## Mean nearest-neighbour distance, density of states near the Fermi level and product of resistivity and mean free path across a set of crystals that contain selenium

The table lists the mean nearest-neighbour distance, density of states near the Fermi level and product of resistivity and mean free path of 8 crystals that contain selenium, all calculated with r2SCAN in the unnamed plane-wave code.

```
crystal  structure  mean nearest-neighbour distance (Å)  DOS within 0.2 eV of the Fermi level (states/eV per atom)  resistivity × mean free path (×10⁻¹⁶ Ω m²)
PtTeSe        P3m1                                2.608                                                      0.270                                      38.171
PdTeSe        P3m1                                2.618                                                      0.407                                      15.944
Sc2GeSe       R-3m                                2.730                                                      0.160                                      47.342
ScSe     rock salt                                2.730                                                      0.602                                       9.534
Sc2TeSe       R-3m                                2.769                                                      0.560                                      22.238
YSe      rock salt                                2.880                                                      0.495                                      10.691
InSe     rock salt                                2.930                                                      0.483                                      10.831
LaSe     rock salt                                3.054                                                      0.608                                      12.036
```

The largest product of resistivity and mean free path belongs to Sc2GeSe, at 47.342 ×10⁻¹⁶ Ω m², and the smallest product of resistivity and mean free path to ScSe, at 9.534 ×10⁻¹⁶ Ω m². Crystals with a higher density of states near the Fermi level tend to have a smaller product of resistivity and mean free path, though not in every case.

Sc2TeSe breaks this: its density of states near the Fermi level is higher than that of InSe, 0.560 states/eV per atom against 0.483 states/eV per atom, yet its product of resistivity and mean free path is larger, 22.238 ×10⁻¹⁶ Ω m² against 10.831 ×10⁻¹⁶ Ω m². Here only one element changes, down a group, and the product of resistivity and mean free path rises every time: ScSe 9.534 ×10⁻¹⁶ Ω m², YSe 10.691 ×10⁻¹⁶ Ω m², LaSe 12.036 ×10⁻¹⁶ Ω m².